Crystals of two elements compared by formation energies

Below are calculated values of formation energies for 11 crystals of two elements. The calculations used PET-MAD-S 1.6 in UPET 0.3.1. The column of mean atomic mass comes from the formula, not from the calculations.

| crystal | structure | formation energy (eV/atom) | mean atomic mass (u) |
|---|---|---|---|
| ScS | rock salt | -2.15 | 38.51 |
| NbC | P6_3/mmc | -0.56 | 52.46 |
| VC | P6_3/mmc | -0.53 | 31.48 |
| Li3Au | Fm-3m | -0.39 | 54.45 |
| Al2Cu | I4/mcm | -0.16 | 39.17 |
| BiTe | rock salt | -0.07 | 168.29 |
| V2Sn | I4/mmm | -0.07 | 73.53 |
| AuBi4 | Ccce | 0.08 | 206.58 |
| InCu | CsCl type | 0.12 | 89.18 |
| AgBi2 | I4/mmm | 0.16 | 175.28 |
| GaPb | I-4m2 | 0.20 | 138.46 |

- GaPb has the highest formation energy in the table, at 0.20 eV/atom. ScS has the lowest, at -2.15 eV/atom.
- Crystals with a higher formation energy mostly have a higher mean atomic mass as well. The tendency has exceptions.
- GaPb and AuBi4 do not fit the tendency. The formation energy is 0.20 eV/atom for GaPb and 0.08 eV/atom for AuBi4. The mean atomic mass is 138.46 u for GaPb and 206.58 u for AuBi4, so the mean atomic mass of GaPb is lower.